Here we have 6 films with (11-20) faces, and for each of them the band gap and ionisation energy as calculated with WC. The calculations were run in PySCF. The structures used here were not relaxed with the same method. They had been relaxed earlier with r2SCAN.

<table>
<tr><th>crystal</th><th>crystal structure</th><th>film</th><th>band gap (eV)</th><th>ionisation energy (eV)</th></tr>
<tr><td>AlBSb2(11-20)</td><td>R3m</td><td>8.0 Å</td><td>0.42</td><td>4.76</td></tr>
<tr><td>AlTlAsP(11-20)</td><td>P3m1</td><td>10.3 Å</td><td>0.63</td><td>4.89</td></tr>
<tr><td>Al2InAs3(11-20)</td><td>P3m1</td><td>8.2 Å</td><td>1.18</td><td>5.12</td></tr>
<tr><td>Al2SbAs(11-20)</td><td>R3m</td><td>4.2 Å</td><td>1.72</td><td>5.37</td></tr>
<tr><td>CdHgTeSe(11-20)</td><td>P3m1</td><td>9.1 Å</td><td>1.09</td><td>5.38</td></tr>
<tr><td>Cd2TeS(11-20)</td><td>R3m</td><td>6.5 Å</td><td>1.55</td><td>5.46</td></tr>
</table>

Of all the crystals listed, Cd2TeS(11-20) has the highest ionisation energy (5.46 eV) and AlBSb2(11-20) the lowest (4.76 eV). On the whole, crystals with a larger band gap also have a higher ionisation energy, though the pattern is not without exceptions. Al2InAs3(11-20) does not fit this tendency: its band gap is larger than that of CdHgTeSe(11-20) (1.18 eV against 1.09 eV), yet its ionisation energy is lower (5.12 eV against 5.38 eV).